**Results for crystals that contain aluminium: maximum zone-centre phonon frequency without LO shift, minimum direct gap and minimum optical phonon frequency**

All values below come from PBEsol calculations in VASP and give the maximum zone-centre phonon frequency without LO shift, minimum direct gap and minimum optical phonon frequency of 10 crystals that contain aluminium.

```
crystal,structure,"max. phonon at Γ, no LO shift (cm⁻¹)",minimum direct gap (eV),min. optical phonon at Γ (cm⁻¹)
Al3Ga2Sb5,I-4m2,333.93,0.59,43.05
Al2Ga2Sb3P,P-4m2,351.00,0.62,50.63
AlSbP2,Cm,429.91,0.63,39.96
Al2SeS2,Imm2,435.92,1.07,51.03
AlIn3P4,I-42m,413.72,1.16,71.07
Al2InN3,P6_3mc,830.99,1.26,57.37
GaAl3As4,I-42m,371.27,1.36,86.40
YAl2InN4,P2/m,641.93,1.51,119.11
ScAl2InN4,P2/m,657.13,1.88,151.95
LaTiAlSnO6,F-43m,803.67,2.08,-147.63
```

The largest minimum direct gap belongs to LaTiAlSnO6 (2.08 eV), the smallest to Al3Ga2Sb5 (0.59 eV). As a rule, where the minimum direct gap is larger, the maximum zone-centre phonon frequency without LO shift is higher too. Not every pair follows the rule. The minimum direct gap of GaAl3As4 is larger than that of Al2SeS2, 1.36 eV against 1.07 eV, yet its maximum zone-centre phonon frequency without LO shift, 371.27 cm⁻¹, is lower than that of Al2SeS2, 435.92 cm⁻¹. Of the crystals listed, 3 contain antimony. Their mean minimum direct gap is 0.61 eV, that of the others 1.47 eV. The table gives imaginary frequencies a minus sign. A structure with such a frequency is not stable in the form shown.